Data on degree of spin polarisation near the Fermi level, maximum atomic spin moment and density of states near the Fermi level for crystals of space group P-6

The table below holds the degree of spin polarisation near the Fermi level, maximum atomic spin moment and density of states near the Fermi level of 8 crystals of space group P-6, obtained from PBEsol calculations performed in VASP. The crystal structures were relaxed beforehand with PBE. The mean atomic mass requires no calculation, as the formula determines it.

```
crystal,degree of spin polarisation (%),max. spin moment of an atom (μB),mean atomic mass (u),DOS within 0.2 eV of the Fermi level (states/eV per atom)
Mn3Pt3SbP2,3,3.59,103.75,0.5
Ba2CuSe3,17,0.24,95.85,0.8
Ba2CuS3,34,0.32,72.40,0.7
Mn3Ni3BiP2,13,2.83,67.98,0.7
Mn3Ni3SbP2,42,2.48,58.29,0.7
Ti3Co3SiGe2,2,0.04,54.86,0.8
Mn3Ni3AsP2,46,2.48,53.08,0.7
Mn3Ni3GeP2,66,2.62,52.83,0.6
```

Crystals with a higher density of states near the Fermi level tend to have a smaller maximum atomic spin moment. The trend does not hold for Mn3Ni3BiP2 and Mn3Ni3GeP2. Although the density of states near the Fermi level of Mn3Ni3BiP2 is higher (0.7 states/eV per atom versus 0.6 states/eV per atom), its maximum atomic spin moment, 2.83 μB, is larger than that of Mn3Ni3GeP2, 2.62 μB.

A mean maximum atomic spin moment of 2.80 μB is found for the 5 crystals that contain phosphorus, against 0.20 μB for all others. Mn3Pt3SbP2 has the largest maximum atomic spin moment in the table at 3.59 μB, while Ti3Co3SiGe2 has the smallest at 0.04 μB.

Some of the crystals considered here are hypothetical, and calculations of this type cannot show whether they can be prepared.